# Calculated volume per atom and formation energy of crystals of space group I4/mmm that contain tellurium

The following values of volume per atom and formation energy for 10 crystals of space group I4/mmm that contain tellurium are calculated, not measured. The calculations used PET-OMat-S as implemented in UPET 0.3.1.

```
crystal     volume per atom (Å³)  formation energy (eV/atom)
Hg5Te4S                   28.035                        0.02
Ge5Te4S                   25.966                       -0.07
Zn5Te4S                   24.131                       -0.22
Cd2SnTe3                  30.069                       -0.29
Sn4PbTe5                  33.430                       -0.32
ZnPb2Te2Se                31.906                       -0.32
CdPb3Te4                  33.896                       -0.36
Pb3TeSe2                  31.950                       -0.50
MgPb2Te2Se                31.784                       -0.56
Ba2HfTe4                  38.945                       -1.28
```

On the whole, the volume per atom tends to be smaller where the formation energy is higher. Sn4PbTe5 and MgPb2Te2Se run against this trend. The formation energy of Sn4PbTe5 is higher (-0.32 eV/atom versus -0.56 eV/atom), while its volume per atom is larger (33.430 Å³ versus 31.784 Å³). The same departure is seen for Hg5Te4S relative to Zn5Te4S, where Hg5Te4S has the higher formation energy (0.02 eV/atom against -0.22 eV/atom) and yet a volume per atom that is larger (28.035 Å³ versus 24.131 Å³).